The table below lists the densities of states near the Fermi level of 11 crystals that contain selenium, as calculated with r2SCAN+rVV10 in the unnamed code. The geometries were not optimized anew: they had been relaxed beforehand with PBE+D3(BJ). The mean atomic mass requires no calculation of the kind described above, since it is fixed by the formula.

```json
[
  {"crystal": "Hf2Te2SeS", "structure": "Cm", "mean atomic mass (u)": 120.54, "DOS within 0.2 eV of the Fermi level (states/eV per atom)": 0.11},
  {"crystal": "NbW2Se2S4", "structure": "Cm", "mean atomic mass (u)": 82.97, "DOS within 0.2 eV of the Fermi level (states/eV per atom)": 0.32},
  {"crystal": "VMnSe2S2", "structure": "P-6m2", "mean atomic mass (u)": 54.66, "DOS within 0.2 eV of the Fermi level (states/eV per atom)": 0.32},
  {"crystal": "VBiSe2S2", "structure": "P3m1", "mean atomic mass (u)": 80.33, "DOS within 0.2 eV of the Fermi level (states/eV per atom)": 0.38},
  {"crystal": "VCoSe2S2", "structure": "P-6m2", "mean atomic mass (u)": 55.32, "DOS within 0.2 eV of the Fermi level (states/eV per atom)": 0.38},
  {"crystal": "NbSnSe2S2", "structure": "Pm", "mean atomic mass (u)": 72.28, "DOS within 0.2 eV of the Fermi level (states/eV per atom)": 0.39},
  {"crystal": "TaMoSeS3", "structure": "P3m1", "mean atomic mass (u)": 75.34, "DOS within 0.2 eV of the Fermi level (states/eV per atom)": 0.41},
  {"crystal": "TiWSnSe6", "structure": "Cm", "mean atomic mass (u)": 91.58, "DOS within 0.2 eV of the Fermi level (states/eV per atom)": 0.42},
  {"crystal": "Cu2TeSe", "structure": "Pmm2", "mean atomic mass (u)": 83.42, "DOS within 0.2 eV of the Fermi level (states/eV per atom)": 0.42},
  {"crystal": "NbMoSeS3", "structure": "P3m1", "mean atomic mass (u)": 60.67, "DOS within 0.2 eV of the Fermi level (states/eV per atom)": 0.44},
  {"crystal": "VGaSe2S2", "structure": "P-6m2", "mean atomic mass (u)": 57.12, "DOS within 0.2 eV of the Fermi level (states/eV per atom)": 0.48}
]
```

For these crystals, knowing the mean atomic mass tells us little about the density of states near the Fermi level. Among these crystals, VGaSe2S2 has the highest density of states near the Fermi level and Hf2Te2SeS the lowest.